The following data cover 9 films with (010) faces that contain copper. Their surface energy and mean nearest-neighbour distance were calculated with EAM, using LAMMPS 22 Jul 2025.

```
crystal       crystal structure    film  surface energy (J/m²)  mean nearest-neighbour distance (Å)
TiAl4Cu(010)               Amm2   5.9 Å                    1.1                                 2.74
CuAu(010)                  C2/m  13.7 Å                    1.5                                 2.65
Al3Cu(010)                 C2/m   8.3 Å                    1.2                                 2.61
CoCu3Ag(010)               Imm2   5.5 Å                    1.5                                 2.52
NiCu5(010)                 C2/m   3.6 Å                    1.6                                 2.51
NiCu2(010)                 Immm   8.8 Å                    2.5                                 2.51
CoNiCu(010)                Imm2   5.3 Å                    1.8                                 2.50
Co3NiCu(010)               Imm2   5.3 Å                    1.9                                 2.48
Co9Cu(010)                 Amm2   6.3 Å                    2.3                                 2.47
```

The largest mean nearest-neighbour distance in the table belongs to TiAl4Cu(010), at 2.74 Å, and the smallest to Co9Cu(010), at 2.47 Å. There is a general tendency for a higher surface energy to be accompanied by a smaller mean nearest-neighbour distance. One departure from the tendency involves NiCu2(010) and Co3NiCu(010). Although NiCu2(010) has the higher surface energy of the two, at 2.5 J/m² against 1.9 J/m², its mean nearest-neighbour distance of 2.51 Å is larger than the 2.48 Å of Co3NiCu(010).